# Computed isotopically pure lattice thermal conductivity at 300 K and lattice parameter a of crystals with the spinel structure

The table lists the isotopically pure lattice thermal conductivity at 300 K and lattice parameter a of 11 crystals with the spinel structure, calculated with PBEsol in VASP.

<table>
<tr><th>crystal</th><th>lattice thermal conductivity at 300 K, single isotopes (W/(m K))</th><th>a (Å)</th></tr>
<tr><td>Mg2SiO4</td><td>32.11</td><td>8.0770</td></tr>
<tr><td>Mg2TiO4</td><td>25.93</td><td>8.3769</td></tr>
<tr><td>MgGa2O4</td><td>21.45</td><td>8.3650</td></tr>
<tr><td>ZnIn2O4</td><td>18.25</td><td>8.9337</td></tr>
<tr><td>CdAl2O4</td><td>12.22</td><td>8.3935</td></tr>
<tr><td>ZnAl2Se4</td><td>9.22</td><td>10.5569</td></tr>
<tr><td>Mg2SiS4</td><td>9.07</td><td>10.1271</td></tr>
<tr><td>MgIn2S4</td><td>6.14</td><td>10.7573</td></tr>
<tr><td>In2CdS4</td><td>5.43</td><td>10.8560</td></tr>
<tr><td>Al2HgS4</td><td>4.06</td><td>10.2763</td></tr>
<tr><td>Na2MoO4</td><td>2.44</td><td>9.0895</td></tr>
</table>

The lattice parameter a and the isotopically pure lattice thermal conductivity at 300 K mostly move in opposite directions across the table. One exception is ZnAl2Se4 compared with Na2MoO4. Its lattice parameter a is larger (10.5569 Å against 9.0895 Å), while its isotopically pure lattice thermal conductivity at 300 K is higher (9.22 W/(m K) against 2.44 W/(m K)). The 6 crystals that contain oxygen have a mean lattice parameter a of 8.5393 Å, the others 10.5147 Å.